### Table of minimum direct gap, mean nearest-neighbour distance and surface energy for films with (010) faces that contain nitrogen

This table covers 15 films with (010) faces that contain nitrogen. For each of them it gives the minimum direct gap, mean nearest-neighbour distance and surface energy. The values come from PBEsol calculations run in Quantum ESPRESSO 7.5.

```
crystal        crystal structure    film  minimum direct gap (eV)  mean nearest-neighbour distance (Å)  surface energy (J/m²)
ScAlInN3(010)               Imm2   6.7 Å                     1.53                               2.1335                    1.0
MgGeN2(010)               Pna2_1  13.2 Å                     2.24                               1.8882                    1.8
Al3InN4(010)                  Cm   4.8 Å                     1.17                               1.8643                    2.1
Ti2N2O(010)                   Cc   7.7 Å                     1.79                               1.8685                    1.3
B4PN3(010)                    Cm   4.1 Å                     1.65                               1.5410                    1.2
YScIn2N4(010)               C2/m   6.7 Å                     0.31                               2.1515                    2.0
YScN2(010)                  C2/m   8.3 Å                     0.27                               2.1752                    2.5
Na3PN2O6(010)               Imm2  10.5 Å                     2.41                               1.6082                    0.2
Y2Sc3N5(010)                Immm   4.6 Å                     0.45                               2.1554                    1.1
AlGaPN(010)                   Cm   7.0 Å                     0.97                               1.9828                    0.8
ScAl5N6(010)                C2/m   8.8 Å                     0.71                               1.9567                    3.5
Sc3AlN4(010)              P2_1/m   4.6 Å                     1.25                               1.9658                    2.9
Ta3N5(010)                  Cmcm  10.2 Å                     1.28                               1.9475                    1.6
GaIn3N4(010)                  Cm   5.2 Å                     0.48                               1.9981                    1.5
Sc5GaN6(010)                C2/m  14.1 Å                     0.59                               2.1270                    2.8
```

The mean nearest-neighbour distance ranges from 1.5410 Å for B4PN3(010) to 2.1752 Å for YScN2(010). The minimum direct gap and the mean nearest-neighbour distance tend to move in opposite directions. This holds for most entries. ScAlInN3(010) does not fit this pattern when set beside ScAl5N6(010). Its minimum direct gap is larger, 1.53 eV against 0.71 eV. Its mean nearest-neighbour distance is larger, 2.1335 Å against 1.9567 Å.